For this screening we calculated the density and minimum optical phonon frequency of 10 elemental crystals using PET-OMat-S as implemented in UPET 0.3.1, and the results are collected in the table.

| crystal | structure | density (g/cm³) | min. optical phonon at Γ (cm⁻¹) |
|---|---|---|---|
| Al | hcp | 2.7 | 123 |
| Al | P6_3/mmc | 2.7 | 86 |
| Te | P3_121 | 6.0 | 79 |
| La | hcp | 6.1 | 14 |
| Ge | hcp | 6.2 | 95 |
| Ge | I4_1/amd | 6.2 | 92 |
| Nb | hcp | 8.2 | −75 |
| Bi | R-3m | 9.5 | 79 |
| Rh | hcp | 12.1 | 133 |
| Hf | P6/mmm | 13.3 | 49 |

There is no clear link between the minimum optical phonon frequency and the density in these results. If a phonon frequency in this table is negative, read it as imaginary. In that case the structure is not stable as it stands.